This table holds the band gap and mean nearest-neighbour distance of 12 films that contain indium. The numbers come from WC calculations run in SIESTA.

| crystal | crystal structure | film | band gap (eV) | mean nearest-neighbour distance (Å) |
|---|---|---|---|---|
| InBi(100) | – | 12 Å, Bi at the surface | 0.00 | 3.1514 |
| InAuSn2(110) | – | 7 Å, In at the surface | 0.00 | 3.0173 |
| ScInN2(110) | P4/mmm | 6.8 Å | 0.00 | 2.2346 |
| In2PN(11-20) | P3m1 | 3.9 Å | 1.73 | 2.1835 |
| CaIn2Cd3Au6(110) | – | 7 Å, In at the surface | 0.00 | 2.9146 |
| In5Bi3Sb2(100) | – | 12 Å, Sb at the surface | 0.00 | 3.0792 |
| InAg2Au3Sn6(110) | – | 7 Å, Ag at the surface | 0.00 | 2.9256 |
| In2O3(0001) | R-3c | 9.7 Å | 1.45 | 2.1036 |
| InCu2Au3Sn6(110) | – | 7 Å, Cu at the surface | 0.00 | 2.8193 |
| GaInBi2(11-20) | R-3m | 4.3 Å | 0.00 | 2.8653 |
| In5Bi3As2(100) | – | 12 Å, As at the surface | 0.00 | 2.8997 |
| In2SbAs(11-20) | R3m | 4.4 Å | 1.35 | 2.6714 |

The mean nearest-neighbour distance is largest for InBi(100) (3.1514 Å) and smallest for In2O3(0001) (2.1036 Å). As a rule, a larger mean nearest-neighbour distance comes with a smaller band gap. There may be exceptions. Not all crystals follow it. In2PN(11-20) has a larger mean nearest-neighbour distance than In2O3(0001), 2.1835 Å versus 2.1036 Å. Its band gap, however, is larger: 1.73 eV versus 1.45 eV.